# Screening of films with (0001) faces: work function and mean nearest-neighbour distance

The table below lists the work function and mean nearest-neighbour distance of 9 films with (0001) faces, calculated with PBE in VASP 6.6.1.

| crystal | crystal structure | film | work function (eV) | mean nearest-neighbour distance (Å) |
|---|---|---|---|---|
| In(0001) | R-3m | 5.7 Å | 3.9 | 3.3526 |
| HfPd3(0001) | P6_3/mmc | 16.3 Å | 4.8 | 2.7559 |
| MgCd3(0001) | P6_3/mmc | 7.6 Å | 4.0 | 3.1460 |
| Mg7In2Au3(0001) | – | 13 Å, In at the surface | 4.1 | 2.7980 |
| Cu2AgAu(0001) | – | 7 Å, Cu at the surface | 4.8 | 2.7215 |
| Al3Ni2(0001) | – | 12 Å, Ni at the surface | 4.6 | 2.4769 |
| Al3In(0001) | P6_3/mmc | 7.7 Å | 3.9 | 2.9045 |
| Rh(0001) | hcp | 13.2 Å | 5.2 | 2.6769 |
| FeAg2(0001) | – | 14 Å, Fe at the surface | 4.2 | 2.8165 |

An inverse relation between mean nearest-neighbour distance and work function is apparent. Crystals whose mean nearest-neighbour distance is larger generally have a smaller work function, though not in every case. One departure from the trend concerns HfPd3(0001) and Al3Ni2(0001). With 2.7559 Å against 2.4769 Å, HfPd3(0001) has the larger mean nearest-neighbour distance, but its work function (4.8 eV) is larger than that of Al3Ni2(0001) (4.6 eV). Taking separately the 3 crystals that contain indium, one finds a mean work function of 4.0 eV for them and of 4.6 eV for the rest.